For 10 crystals with the rock-salt structure, the table gives the density of states at the Fermi level and maximum zone-centre phonon frequency without LO shift as calculated with PBE in Quantum ESPRESSO 7.5.

| crystal | DOS at the Fermi level (states/eV per atom) | max. phonon at Γ, no LO shift (cm⁻¹) |
|---|---|---|
| SiPb | 0.609 | 171 |
| SiSn | 0.547 | 183 |
| InSi | 0.516 | 199 |
| YS | 0.474 | 282 |
| SiGe | 0.466 | 192 |
| NbN | 0.436 | 378 |
| TiN | 0.425 | 506 |
| HfN | 0.315 | 486 |
| TiC | 0.153 | 514 |
| ZrC | 0.153 | 419 |

On the whole, the maximum zone-centre phonon frequency without LO shift is lower where the density of states at the Fermi level is higher. TiN goes against this: its density of states at the Fermi level is higher than that of ZrC (0.425 states/eV per atom against 0.153 states/eV per atom), yet its maximum zone-centre phonon frequency without LO shift is higher (506 cm⁻¹ against 419 cm⁻¹).

With one element replaced by the next in its group, the density of states at the Fermi level goes up each time: SiGe 0.466 states/eV per atom, SiSn 0.547 states/eV per atom, SiPb 0.609 states/eV per atom. Of the crystals, 4 contain silicon. Their mean density of states at the Fermi level is 0.534 states/eV per atom, against 0.326 states/eV per atom for the others.